## Crystals of space group Cc that contain sulfur: formation energy, density and volume per atom

The numbers below are calculated, not measured: formation energy, density and volume per atom for 9 crystals of space group Cc that contain sulfur, obtained with MACE-MPA-0 in MACE 0.3.16. Only the mean atomic mass is not a result of the calculations, since it is just the formula weight divided by the number of atoms.

| crystal | formation energy (eV/atom) | density (g/cm³) | mean atomic mass (u) | volume per atom (Å³) |
|---|---|---|---|---|
| CuAgAsS3 | -0.146 | 4.53 | 57.1 | 20.94 |
| AgHgAsS3 | -0.124 | 5.60 | 79.9 | 23.70 |
| Mg4Se3S | -1.297 | 2.90 | 45.8 | 26.21 |
| Zn4SiS6 | -0.712 | 3.57 | 43.8 | 20.37 |
| SiGeCSO | -0.553 | 3.11 | 32.2 | 17.14 |
| Cu2SiS3 | -0.448 | 3.92 | 41.9 | 17.76 |
| Cu2SnS3 | -0.337 | 4.65 | 57.0 | 20.36 |
| MnAgAsS3 | -0.268 | 4.14 | 55.7 | 22.31 |
| Cu2GeS3 | -0.330 | 4.39 | 49.3 | 18.66 |

The formation energy ranges from -1.297 eV/atom for Mg4Se3S up to -0.124 eV/atom for AgHgAsS3. Formation energy and density broadly move in the same direction in this set: a higher formation energy tends to come with a higher density. MnAgAsS3 and Cu2SnS3 go against the trend. The formation energy is higher for MnAgAsS3 (-0.268 eV/atom versus -0.337 eV/atom), but the density of MnAgAsS3 (4.14 g/cm³) is lower than that of Cu2SnS3 (4.65 g/cm³). Among the 3 crystals that contain silver, the mean formation energy is -0.179 eV/atom. The remaining crystals give -0.613 eV/atom. Take Cu2SiS3 -0.448 eV/atom, Cu2GeS3 -0.330 eV/atom, Cu2SnS3 -0.337 eV/atom. Only one element changes, moving down the periodic table, yet the formation energy goes up at some steps and down at others.